# Computed bulk modulus and shear modulus for crystals that contain magnesium

Listed here are 15 crystals that contain magnesium with their bulk modulus and shear modulus, calculated with PET-OMAD-S in UPET. The mean atomic mass is not a calculated result. It follows from the formula.

| crystal | structure | bulk modulus (GPa) | mean atomic mass (u) | shear modulus (GPa) |
|---|---|---|---|---|
| MgCdHgTe3 | Imm2 | 37.49 | 120.0 | 10.2 |
| Mg4Te3Se | Cm | 36.51 | 69.9 | 11.6 |
| Mg4Tl3Ag | Im-3m | 44.82 | 102.3 | 12.2 |
| Mg6Te3Se2S | Cm | 40.22 | 59.9 | 12.6 |
| Mg3Cd5Hg2Se8S2 | Pm | 50.72 | 86.6 | 13.8 |
| MgCdSeS | Pc | 52.70 | 61.9 | 14.8 |
| Mg6Bi3Sb | Cm | 38.21 | 89.5 | 15.9 |
| Li2MgAg3 | P-3m1 | 54.50 | 60.3 | 16.4 |
| Mg3SbAs | C2/m | 47.53 | 53.9 | 20.4 |
| MgZnCdS3 | C222_1 | 63.14 | 49.7 | 20.6 |
| MgHgS2 | P4/mmm | 76.75 | 72.3 | 33.6 |
| Mg6Se5S | P-62m | 63.76 | 47.7 | 34.5 |
| MgZnAg6 | P4/mmm | 100.28 | 92.1 | 37.8 |
| MgO | P6_3/mmc | 128.45 | 20.2 | 57.6 |
| Mg2SiSnN4 | Pc | 144.71 | 31.4 | 76.8 |

Where the shear modulus is higher, the bulk modulus is usually higher too. Mg6Bi3Sb and Mg4Tl3Ag go against this tendency. The shear modulus of Mg6Bi3Sb is higher (15.9 GPa against 12.2 GPa), yet its bulk modulus is lower (38.21 GPa against 44.82 GPa). The mean shear modulus is 11.5 GPa over the 3 crystals that contain tellurium and 29.5 GPa over the remaining ones. Of all entries, Mg2SiSnN4 has the highest shear modulus (76.8 GPa). MgCdHgTe3 has the lowest (10.2 GPa).